**Table of ionisation energy and band gap, films with (11-20) faces that contain selenium**

Calculated values (PBE, the unnamed code) of the ionisation energy and band gap are tabulated for 11 films with (11-20) faces that contain selenium.

<table>
<tr><th>crystal</th><th>crystal structure</th><th>film</th><th>ionisation energy (eV)</th><th>band gap (eV)</th></tr>
<tr><td>Pb4TeSeS2(11-20)</td><td>R3m</td><td>4.4 Å</td><td>4.829</td><td>1.594</td></tr>
<tr><td>Sn2SeS(11-20)</td><td>R-3m</td><td>4.2 Å</td><td>4.861</td><td>1.333</td></tr>
<tr><td>Hg5Te3Se2(11-20)</td><td>R3m</td><td>9.2 Å</td><td>5.117</td><td>0.654</td></tr>
<tr><td>Cd2TeSe(11-20)</td><td>R3m</td><td>9.1 Å</td><td>5.500</td><td>1.309</td></tr>
<tr><td>ZnHg2SeS2(11-20)</td><td>P3m1</td><td>8.3 Å</td><td>5.666</td><td>0.996</td></tr>
<tr><td>Cd2Hg2SeS3(11-20)</td><td>P3m1</td><td>4.3 Å</td><td>5.814</td><td>1.768</td></tr>
<tr><td>Zn3CdSe2S2(11-20)</td><td>P3m1</td><td>8.0 Å</td><td>5.880</td><td>1.914</td></tr>
<tr><td>MgZnSe2(11-20)</td><td>P3m1</td><td>10.4 Å</td><td>5.956</td><td>2.222</td></tr>
<tr><td>Mg2Hg2SeS3(11-20)</td><td>R3m</td><td>4.2 Å</td><td>6.038</td><td>2.388</td></tr>
<tr><td>MgZnSeS(11-20)</td><td>P3m1</td><td>6.0 Å</td><td>6.085</td><td>2.665</td></tr>
<tr><td>MgCdSe2(11-20)</td><td>R3m</td><td>4.3 Å</td><td>6.097</td><td>2.436</td></tr>
</table>

MgCdSe2(11-20) has the highest ionisation energy (6.097 eV) and Pb4TeSeS2(11-20) the lowest ionisation energy (4.829 eV). A tendency is seen for the ionisation energy to be higher in crystals whose band gap is larger. Against the tendency, the ionisation energy of Pb4TeSeS2(11-20) is lower than that of ZnHg2SeS2(11-20) (4.829 eV against 5.666 eV), although Pb4TeSeS2(11-20) has the larger band gap (1.594 eV against 0.996 eV). A mean ionisation energy of 6.044 eV is found for the 4 crystals that contain magnesium, against 5.381 eV for the rest.